# Table of maximum zone-centre phonon frequency without LO shift, mean nearest-neighbour distance and formation energy for crystals of space group R3 that contain oxygen

The maximum zone-centre phonon frequency without LO shift, mean nearest-neighbour distance and formation energy shown here for 11 crystals of space group R3 that contain oxygen come from PBEsol calculations run in Quantum ESPRESSO.

\begin{tabular}{lrrr}
\hline
crystal & max. phonon at Γ, no LO shift (cm⁻¹) & mean nearest-neighbour distance (Å) & formation energy (eV/atom) \\
\hline
La4Y2O9 & 543.5 & 2.3271 & -3.514 \\
MgZn2O3 & 550.7 & 1.9686 & -1.877 \\
MgZnSn2O6 & 612.2 & 2.0367 & -1.884 \\
Y3AlO6 & 641.7 & 2.0322 & -3.428 \\
ScAl3O6 & 710.0 & 1.8877 & -3.196 \\
KLiTa2O6 & 774.1 & 2.0061 & -2.723 \\
Li2TaSbO6 & 840.6 & 1.9665 & -2.242 \\
NaLiNb2O6 & 893.8 & 1.9635 & -2.595 \\
Li2TaPO6 & 932.3 & 1.7905 & -2.422 \\
Mg2VBO6 & 1126.8 & 1.6468 & -2.554 \\
LiTa2HO6 & 1172.7 & 1.7962 & -2.289 \\
\hline
\end{tabular}

The mean nearest-neighbour distance and the maximum zone-centre phonon frequency without LO shift mostly move in opposite directions, so a larger mean nearest-neighbour distance usually means a lower maximum zone-centre phonon frequency without LO shift. Not every pair fits. The mean nearest-neighbour distance of Y3AlO6 is larger than that of MgZn2O3 (2.0322 Å against 1.9686 Å), and still the maximum zone-centre phonon frequency without LO shift of Y3AlO6 is higher (641.7 cm⁻¹ against 550.7 cm⁻¹).

Li2TaSbO6 breaks the pattern too when set against ScAl3O6. Its mean nearest-neighbour distance is larger (1.9665 Å compared with 1.8877 Å), but the maximum zone-centre phonon frequency without LO shift of Li2TaSbO6 (840.6 cm⁻¹) is higher than that of ScAl3O6 (710.0 cm⁻¹). For the 5 crystals that contain lithium, the mean maximum zone-centre phonon frequency without LO shift comes to 922.7 cm⁻¹. The remaining crystals average 697.5 cm⁻¹. Among these, LiTa2HO6 has the highest maximum zone-centre phonon frequency without LO shift (1172.7 cm⁻¹) and La4Y2O9 has the lowest maximum zone-centre phonon frequency without LO shift (543.5 cm⁻¹).